For 17 crystals that contain arsenic, we calculated the formation energy, Young's modulus and Debye temperature with SevenNet-l3i5, using SevenNet 0.13.0. The results are given below.

```
crystal,formation energy (eV/atom),Young's modulus (GPa),elastic Debye temperature (K)
Sr2NiCuAs2 (P-6m2),-0.80,76.0,271.96
Hf2MnAs2 (Cm),-0.73,92.8,233.40
ScAlAs2 (P4/mmm),-0.72,79.1,311.76
Al2AsP (R3m),-0.57,92.7,410.78
TaWMo2As2P2 (Pm),-0.48,178.9,344.98
NiPt3As8 (R-3),-0.46,124.0,280.53
NaTaAs2 (R-3m),-0.45,43.2,184.97
AlGa2As2P (Cm),-0.43,85.0,327.06
Ga4In2AsP5 (Cm),-0.33,91.0,332.53
Al2In4As5P (Cm),-0.32,67.0,259.31
Al3InSb2As2 (Pmm2),-0.26,53.9,237.52
GaCo2As (P2_1),-0.26,113.5,315.19
In2AsP (Pm),-0.23,68.7,253.72
In3SbAsP (Pmm2),-0.19,54.4,213.90
ZnSnAs2 (P-4m2),-0.19,51.1,214.48
Cd4Si3GeAs4P4 (P1),-0.16,60.8,261.21
BAs (zinc blende),-0.03,151.6,467.47
```

The highest Young's modulus in the set belongs to TaWMo2As2P2, at 178.9 GPa, while NaTaAs2 has the lowest Young's modulus, at 43.2 GPa. The Debye temperature mostly increases together with the Young's modulus. The trend does not hold for Hf2MnAs2 and Sr2NiCuAs2. Although the Young's modulus of Hf2MnAs2 is higher (92.8 GPa compared with 76.0 GPa), its Debye temperature is lower, at 233.40 K against 271.96 K. Hf2MnAs2 and Al2AsP are close in Young's modulus (92.8 GPa versus 92.7 GPa) but differ clearly in Debye temperature (233.40 K versus 410.78 K).